In the table below are the band gaps of 12 crystals of 5 elements. These values were not taken from elsewhere but calculated by us with PBEsol in GPAW 26.7.0. The mean atomic mass depends only on the formula, so it is not an outcome of the calculations.

```
crystal         structure  band gap (eV)  mean atomic mass (u)
Cs3KIBrCl2         P4/mmm            4.1                 89.44
BaSrZrSnO6            I-4            4.0                 53.09
KLaZrSnO6         P-42_1m            2.9                 48.39
ZrHfSiPbO8          I-4m2            2.2                 52.75
Mg3Zn3CdHg5S12       P31m            0.8                 73.71
CsKInAgCl6       P4_2/mmc            0.7                 60.74
Rb2Hf2Au2PN3         Fmm2            0.7                 99.49
Al5Ga2InSb2As6         Pm            0.6                 67.64
CsRbPdBr5Cl          Imm2            0.5                 84.42
Ti4Ta2CrAlC4        P-3m1            0.0                 56.70
InNi2Au2Pd2Ge        P3m1            0.0                113.95
TiV3Co3PdSi4           Pm            0.0                 49.69
```

Taking the mean band gap separately, we obtain 3.0 eV for the 3 crystals that contain zirconium and 0.8 eV for all others. As far as this table shows, the band gap and the mean atomic mass vary independently of each other. Band gaps calculated with PBEsol are usually smaller than measured ones.